## Computed maximum atomic spin moment and maximum gap near the Fermi level for a set of point defects in crystals that contain indium

Each of the 10 point defects in crystals that contain indium in this table has its maximum atomic spin moment and maximum gap near the Fermi level from a PBE calculation run in GPAW. These calculations start from structures that had already been relaxed with PBEsol.

```
crystal,crystal structure,defect,max. spin moment of an atom (μB),max. gap near the Fermi level (eV)
InFe3O6,R3,"Mg-doped, cell of 40 atoms",3.652,0.237
AlGaIn2O6,Cm,"In vacancy (6-fold site), cell of 29 atoms",0.358,1.699
InGaZnO4,R3m,"Ga vacancy, cell of 27 atoms",0.263,1.488
In2PO5,P-1,"As-doped, cell of 32 atoms",0.248,0.899
Ga2In2GeO8,Cm,"Hg-doped, cell of 26 atoms",0.207,0.606
Al3Ga2InN6,P3m1,"Pb-doped, cell of 36 atoms",0.141,0.534
LiInO2,I4_1/amd,"Li-on-In antisite, +1.2% biaxial strain in the (001) plane, cell of 32 atoms",0.136,2.104
AlInO3,R3c,"Zn-doped, cell of 40 atoms",0.090,2.331
ScInCS,P3m1,"In vacancy, cell of 35 atoms",0.060,0.617
InTlSe2,I4/mcm,25% Mg,0.059,0.229
```

InTlSe2 with 25% Mg has the smallest maximum atomic spin moment in the set, 0.059 μB, while that of Mg-doped InFe3O6 is the largest, at 3.652 μB. In this table, maximum gap near the Fermi level and maximum atomic spin moment show no clear relation.